# Films with (100) faces that contain ruthenium, with calculated mean nearest-neighbour distance and surface energy

Calculations with PET-OMat-S in UPET gave the mean nearest-neighbour distance and surface energy shown here. The table contains 16 films with (100) faces that contain ruthenium.

| crystal | crystal structure | film | mean nearest-neighbour distance (Å) | surface energy (J/m²) |
|---|---|---|---|---|
| NiRuSiSn(100) | Pmn2_1 | 7.4 Å | 2.361 | 1.622 |
| RuMoGe2(100) | P2_1 | 9.8 Å | 2.487 | 1.847 |
| RuAs2(100) | Pnnm | 11.0 Å | 2.423 | 1.799 |
| RhRu5(100) | C2/m | 13.1 Å | 2.609 | 2.506 |
| RuMo(100) | C2 | 14.0 Å | 2.597 | 2.593 |
| RuSb2(100) | Pnnm | 15.0 Å | 2.613 | 1.559 |
| AuRuGe2(100) | Pmn2_1 | 3.7 Å | 2.521 | 0.807 |
| Al2GaPtRu2(100) | Cmmm | 10.6 Å | 2.588 | 1.832 |
| PtRu(100) | Pmn2_1 | 8.2 Å | 2.611 | 2.474 |
| Nb7Ru(100) | I4/mmm | 6.9 Å | 2.753 | 2.212 |
| RuB2(100) | Pmmn | 18.5 Å | 1.912 | 2.381 |
| Ni3Ru(100) | Pmmn | 4.1 Å | 2.441 | 2.020 |
| Co5Ru(100) | C2/m | 12.2 Å | 2.485 | 2.175 |
| Al4CuRu(100) | P4/nmm | 6.2 Å | 2.473 | 1.278 |
| Fe2Ru(100) | Fmmm | 4.3 Å | 2.407 | 2.595 |
| NiRuSiGe(100) | P2_1 | 13.9 Å | 2.371 | 1.749 |

The largest value of the mean nearest-neighbour distance is 2.753 Å, for Nb7Ru(100). The smallest is 1.912 Å, for RuB2(100). No clear link between the surface energy and the mean nearest-neighbour distance appears in these data.